The table lists the formation energy, mean nearest-neighbour distance and density of 13 crystals of space group C2/m that contain sulfur. The values were calculated with optB88-vdW in CP2K. The mean atomic mass was not computed in the calculations. It is derived from the formula.

| crystal | formation energy (eV/atom) | mean nearest-neighbour distance (Å) | density (g/cm³) | mean atomic mass (u) |
|---|---|---|---|---|
| PdSiS3 | −0.6804 | 2.20 | 3.66 | 46.14 |
| Nb2PdS6 | −1.0239 | 2.43 | 4.51 | 53.84 |
| PdGeS3 | −0.4993 | 2.29 | 4.19 | 55.05 |
| ZrSn3S8 | −0.7911 | 2.60 | 4.15 | 58.65 |
| ZrHfS4 | −1.8670 | 2.55 | 4.97 | 66.33 |
| ZrPtS4 | −1.1225 | 2.47 | 5.47 | 69.09 |
| PtSnS4 | −0.5504 | 2.46 | 5.70 | 73.67 |
| Hf2SnS6 | −1.3782 | 2.54 | 5.37 | 74.23 |
| Cd3SeS2 | −0.6571 | 2.74 | 6.03 | 80.05 |
| TaPt2S6 | −0.7524 | 2.43 | 7.17 | 84.83 |
| TiSn3Te4S4 | −0.5118 | 2.69 | 4.99 | 86.89 |
| Cd3TeS2 | −0.5733 | 2.75 | 6.11 | 88.16 |
| Cs2PdPt2S4 | −0.8836 | 2.67 | 6.08 | 98.96 |

The mean nearest-neighbour distance of Cd3TeS2 is 2.75 Å. This is the largest value in the table. The mean nearest-neighbour distance of PdSiS3 is the smallest, at 2.20 Å. Crystals with a higher mean atomic mass mostly have a larger mean nearest-neighbour distance as well. TaPt2S6 goes against this tendency when set beside ZrSn3S8. Its mean atomic mass is higher (84.83 u against 58.65 u). Its mean nearest-neighbour distance is smaller (2.43 Å against 2.60 Å).